Work function, density of states near the Fermi level and surface energy across films with (010) faces that contain niobium, computed values

This report covers 15 films with (010) faces that contain niobium. Their work function, density of states near the Fermi level and surface energy were obtained from PBE calculations carried out with Quantum ESPRESSO.

| crystal | crystal structure | film | work function (eV) | DOS within 0.2 eV of the Fermi level (states/eV per atom) | surface energy (J/m²) |
|---|---|---|---|---|---|
| Ta5NbC6(010) | C2/m | 4.8 Å | 4.2 | 0.67 | 3.441 |
| Ta2NbV2C5(010) | Immm | 6.6 Å | 3.7 | 0.47 | 1.389 |
| TaNbVC3(010) | Imm2 | 4.4 Å | 3.5 | 0.45 | 1.522 |
| ZrTiNb2N4(010) | C2/m | 7.8 Å | 3.4 | 0.57 | 2.487 |
| NbW2Mo3(010) | Amm2 | 6.8 Å | 4.7 | 0.93 | 2.992 |
| TiNbO4(010) | Cmmm | 13.6 Å | 4.4 | 0.59 | 0.419 |
| Ta2Nb3N5(010) | Amm2 | 22.2 Å | 4.5 | 0.26 | 3.082 |
| Ta2NbCN2(010) | Amm2 | 9.2 Å | 4.5 | 0.49 | 3.134 |
| NbWSi4(010) | Cmmm | 16.1 Å | 4.3 | 0.37 | 2.111 |
| Nb2AsP(010) | Imm2 | 5.1 Å | 4.4 | 0.97 | 2.476 |
| NbWO4(010) | Cmmm | 3.6 Å | 5.1 | 0.55 | 1.224 |
| Ti5Nb(010) | Cm | 5.7 Å | 3.4 | 1.65 | 1.912 |
| NbWMoC3(010) | Amm2 | 4.4 Å | 4.1 | 0.71 | 3.130 |
| NbMnB2(010) | Amm2 | 4.8 Å | 4.2 | 0.78 | 3.312 |
| NbPt2(010) | Immm | 8.0 Å | 4.6 | 0.78 | 2.616 |

The density of states near the Fermi level does not follow the surface energy in any clear way across these crystals. The 5 crystals that contain tantalum have a mean density of states near the Fermi level of 0.47 states/eV per atom, the others one of 0.79 states/eV per atom. In the density of states near the Fermi level column the two ends are Ti5Nb(010) and Ta2Nb3N5(010): Ti5Nb(010) has the highest density of states near the Fermi level with 1.65 states/eV per atom, and Ta2Nb3N5(010) the lowest density of states near the Fermi level with 0.26 states/eV per atom.